Listing of work function and density of states near the Fermi level for films with (100) faces

The work function and density of states near the Fermi level of 11 films with (100) faces follow, all computed in SIESTA 5.4.2 with vdW-DF2. The geometries are those relaxed beforehand with PBE.

```
crystal            crystal structure                     film  work function (eV)  DOS within 0.2 eV of the Fermi level (states/eV per atom)
In4CuAg(100)                    I422                   10.3 Å               3.892                                                      0.509
TaAl2Ni(100)                   I-4m2                    7.6 Å               3.923                                                      0.826
MnAlGe(100)                   P4/nmm                    7.8 Å               4.514                                                      0.624
WSiGe(100)                      Cmmm                    9.3 Å               4.437                                                      0.548
LaIrSi3(100)                    I4mm                    6.4 Å               3.896                                                      0.377
Mn3Al5Fe2Ge5(100)                  –  10 Å, Fe at the surface               4.439                                                      0.516
TaReSi4(100)                    C2/m                    7.9 Å               4.983                                                      0.569
Mn3Cr2Al5Ge5(100)                  –  10 Å, Cr at the surface               4.427                                                      0.538
BaSrCuO3(100)                   Pmmn                    3.7 Å               1.024                                                      0.323
Na2Mn3Al5Ge5(100)                  –  10 Å, Na at the surface               2.118                                                      0.478
TiNiSi2(100)                  Pmn2_1                    7.6 Å               4.263                                                      0.476
```

Across the table, work functions and densities of states near the Fermi level mostly rise together. Not every pair follows the rule. The work function of Mn3Al5Fe2Ge5(100) is larger than that of TaAl2Ni(100), 4.439 eV against 3.923 eV, yet its density of states near the Fermi level, 0.516 states/eV per atom, is lower than that of TaAl2Ni(100), 0.826 states/eV per atom. Compare In4CuAg(100) and TaAl2Ni(100). Their work functions nearly match at 3.892 eV and 3.923 eV, while their densities of states near the Fermi level stand clearly apart at 0.509 states/eV per atom and 0.826 states/eV per atom. The largest work function belongs to TaReSi4(100) (4.983 eV), the smallest to BaSrCuO3(100) (1.024 eV).